Computed mean nearest-neighbour distance and density for a set of crystals that contain nitrogen

Below are 15 crystals that contain nitrogen with their mean nearest-neighbour distance and density. Every value comes from a PET-MAD-S 1.6 calculation in UPET.

```json
[
  {"crystal": "TaWN (P3m1)", "mean nearest-neighbour distance (Å)": 2.148, "density (g/cm³)": 16.41},
  {"crystal": "HfWMo2N4 (P2/m)", "mean nearest-neighbour distance (Å)": 2.192, "density (g/cm³)": 12.12},
  {"crystal": "Ru2N (R-3m)", "mean nearest-neighbour distance (Å)": 2.128, "density (g/cm³)": 11.00},
  {"crystal": "Zr3Hf2CN4 (R-3m)", "mean nearest-neighbour distance (Å)": 2.288, "density (g/cm³)": 9.56},
  {"crystal": "VMo3N4 (P2/m)", "mean nearest-neighbour distance (Å)": 2.127, "density (g/cm³)": 8.44},
  {"crystal": "Cd2Cu2N (P4/mmm)", "mean nearest-neighbour distance (Å)": 2.216, "density (g/cm³)": 8.03},
  {"crystal": "InAuIN (I2_12_12_1)", "mean nearest-neighbour distance (Å)": 2.310, "density (g/cm³)": 7.71},
  {"crystal": "Sc2AlIn3N6 (Pmmm)", "mean nearest-neighbour distance (Å)": 2.225, "density (g/cm³)": 6.58},
  {"crystal": "Ni2HN (P-4m2)", "mean nearest-neighbour distance (Å)": 1.765, "density (g/cm³)": 6.53},
  {"crystal": "Y2ScInN4 (P2/m)", "mean nearest-neighbour distance (Å)": 2.342, "density (g/cm³)": 6.14},
  {"crystal": "SrInN (P4_2/mmc)", "mean nearest-neighbour distance (Å)": 2.338, "density (g/cm³)": 5.57},
  {"crystal": "CaZrN2 (R-3m)", "mean nearest-neighbour distance (Å)": 2.314, "density (g/cm³)": 4.99},
  {"crystal": "In3Si6N11 (P4bm)", "mean nearest-neighbour distance (Å)": 1.797, "density (g/cm³)": 4.80},
  {"crystal": "Al3Ga3PN5 (P3m1)", "mean nearest-neighbour distance (Å)": 1.955, "density (g/cm³)": 4.47},
  {"crystal": "Ti5SiN8 (F-43m)", "mean nearest-neighbour distance (Å)": 1.903, "density (g/cm³)": 4.33}
]
```

Knowing the density of a crystal here says little about its mean nearest-neighbour distance. The mean nearest-neighbour distance ranges from 1.765 Å for Ni2HN to 2.342 Å for Y2ScInN4. With almost equal densities (6.58 g/cm³ and 6.53 g/cm³), Sc2AlIn3N6 and Ni2HN still differ clearly in mean nearest-neighbour distance, at 2.225 Å and 1.765 Å.